**Films that contain vanadium: net spin moment per atom and density of states near the Fermi level**

The table below lists the net spin moment per atom and density of states near the Fermi level of 6 films that contain vanadium, all of which I calculated with PBE in SIESTA. Before these calculations I relaxed the crystal structures with a different method, PBEsol.

```
crystal	crystal structure	film	net moment per atom (μB)	DOS within 0.2 eV of the Fermi level (states/eV per atom)
TiVO4(100)	I-4m2	5.6 Å	0.130	0.3
VFe2N3(11-20)	P3m1	6.0 Å	0.134	0.8
VO2(001)	P4_2/mnm	7.0 Å	0.200	0.4
V2O3(0001)	R-3c	9.5 Å	0.605	0.5
Sc2V(11-20)	P-6m2	7.0 Å	0.638	1.2
VMnNiPd(110)	–	8 Å, V at the surface	1.555	1.1
```

Where one crystal has a larger net spin moment per atom than another, its density of states near the Fermi level is usually higher too. The density of states near the Fermi level of VO2(001) is lower than that of VFe2N3(11-20) (0.4 states/eV per atom against 0.8 states/eV per atom), even though VO2(001) has the larger net spin moment per atom (0.200 μB against 0.134 μB). A mean net spin moment per atom of 0.312 μB for the 3 crystals that contain oxygen stands against a mean of 0.776 μB for all others. The largest net spin moment per atom in the table belongs to VMnNiPd(110) (1.555 μB), the smallest to TiVO4(100) (0.130 μB).